**Mean nearest-neighbour distance and density of states near the Fermi level of films with (0001) faces, computed values**

Listed here are 8 films with (0001) faces together with their mean nearest-neighbour distance and density of states near the Fermi level, which were computed with PBE using Quantum ESPRESSO.

| crystal | crystal structure | film | mean nearest-neighbour distance (Å) | DOS within 0.2 eV of the Fermi level (states/eV per atom) |
|---|---|---|---|---|
| Al3Ni2(0001) | P-3m1 | 9.8 Å | 2.424 | 0.249 |
| TaCo3(0001) | R-3m | 16.7 Å | 2.489 | 1.277 |
| NbSi2(0001) | P6_422 | 8.8 Å | 2.582 | 0.793 |
| Mg2AlAu(0001) | – | 8 Å, Al at the surface | 2.737 | 0.309 |
| TiNb(0001) | – | 9 Å, Nb at the surface | 2.911 | 1.895 |
| Au(0001) | hcp | 21.9 Å | 2.921 | 0.320 |
| Zr(0001) | hcp | 15.5 Å | 3.101 | 1.341 |
| La(0001) | P6_3/mmc | 9.1 Å | 3.649 | 2.078 |

The density of states near the Fermi level ranges from 0.249 states/eV per atom for Al3Ni2(0001) up to 2.078 states/eV per atom for La(0001). The mean nearest-neighbour distance and the density of states near the Fermi level tend to rise together: where the mean nearest-neighbour distance is larger, the density of states near the Fermi level is mostly higher too. This is not without exceptions. Mg2AlAu(0001), whose mean nearest-neighbour distance of 2.737 Å is larger than that of TaCo3(0001) (2.489 Å), has a density of states near the Fermi level of 0.309 states/eV per atom, which is lower than the 1.277 states/eV per atom of TaCo3(0001). TiNb(0001) and Au(0001) nearly match in mean nearest-neighbour distance, at 2.911 Å and 2.921 Å, but not in density of states near the Fermi level, where they give 1.895 states/eV per atom and 0.320 states/eV per atom.